Crystals that contain lithium: volume per atom and density

The table lists the volume per atom and density of 9 crystals that contain lithium, calculated with PET-OMat-S in UPET. The mean atomic mass follows from the formula alone and was not calculated.

```json
[
  {"crystal": "Cs2LiSbBr6", "structure": "Amm2", "volume per atom (Å³)": 38.967, "mean atomic mass (u)": 87, "density (g/cm³)": 3.724},
  {"crystal": "Ca2Li2SbAs", "structure": "P4mm", "volume per atom (Å³)": 30.432, "mean atomic mass (u)": 48, "density (g/cm³)": 2.644},
  {"crystal": "CaLiAs", "structure": "P-62m", "volume per atom (Å³)": 21.113, "mean atomic mass (u)": 41, "density (g/cm³)": 3.197},
  {"crystal": "LiGa2CuS4", "structure": "I-4", "volume per atom (Å³)": 19.622, "mean atomic mass (u)": 42, "density (g/cm³)": 3.577},
  {"crystal": "LiZr2FeO6", "structure": "Amm2", "volume per atom (Å³)": 14.324, "mean atomic mass (u)": 34, "density (g/cm³)": 3.956},
  {"crystal": "Li2CN2", "structure": "I4/mmm", "volume per atom (Å³)": 11.919, "mean atomic mass (u)": 11, "density (g/cm³)": 1.502},
  {"crystal": "Li2TiZnO4", "structure": "P-6m2", "volume per atom (Å³)": 10.798, "mean atomic mass (u)": 24, "density (g/cm³)": 3.674},
  {"crystal": "Li2Mn3CuO8", "structure": "R-3m", "volume per atom (Å³)": 10.265, "mean atomic mass (u)": 26, "density (g/cm³)": 4.278},
  {"crystal": "LiNbO2", "structure": "P6_3/mmc", "volume per atom (Å³)": 9.854, "mean atomic mass (u)": 33, "density (g/cm³)": 5.554}
]
```

Crystals with a larger volume per atom mostly have a higher mean atomic mass as well. Li2CN2 goes against this: its volume per atom is larger than that of LiNbO2 (11.919 Å³ against 9.854 Å³), yet its mean atomic mass is lower (11 u against 33 u). Of all entries, Cs2LiSbBr6 has the largest volume per atom (38.967 Å³) and LiNbO2 the smallest volume per atom (9.854 Å³).